Calculations with PBEsol in VASP provided the Debye temperature, elastic constant C12 and longitudinal speed of sound of the 14 crystals of space group P4/mmm collected in the following table.

| crystal | elastic Debye temperature (K) | C12 (GPa) | longitudinal speed of sound (km/s) |
|---|---|---|---|
| HfWC2 | 566.89 | 265.66 | 6.46 |
| NaTi2BiO6 | 562.42 | 104.19 | 7.11 |
| BaPbBi2 | 146.66 | 32.32 | 2.64 |
| NiPt | 357.25 | 159.26 | 4.85 |
| Li5MoP2N | 614.50 | 61.39 | 7.28 |
| W3MoO12 | 620.55 | 47.25 | 8.05 |
| NbRu | 328.01 | 216.64 | 5.70 |
| Ru2WMo | 421.02 | 141.65 | 5.97 |
| Ca6SiSnO2 | 467.39 | 24.82 | 6.29 |
| TiTaGe2 | 317.57 | 169.27 | 4.90 |
| KZn4As3 | 218.32 | 15.75 | 3.39 |
| Nb5WMo4 | 380.23 | 156.97 | 5.81 |
| CaTaNO2 | 592.65 | 83.42 | 7.34 |
| MgTiPt2 | 339.84 | 91.61 | 4.61 |

The table shows a tendency for the Debye temperature to increase along with the longitudinal speed of sound, such that crystals with a higher longitudinal speed of sound mostly have a higher Debye temperature. A counterexample is provided by NbRu and NiPt. With a longitudinal speed of sound of 5.70 km/s, NbRu exceeds the 4.85 km/s of NiPt in this respect, yet its Debye temperature is lower: 328.01 K, as opposed to 357.25 K for NiPt. Another exception concerns TiTaGe2, whose longitudinal speed of sound of 4.90 km/s is higher than the 4.61 km/s of MgTiPt2, while its Debye temperature of 317.57 K is nonetheless lower than the 339.84 K of MgTiPt2.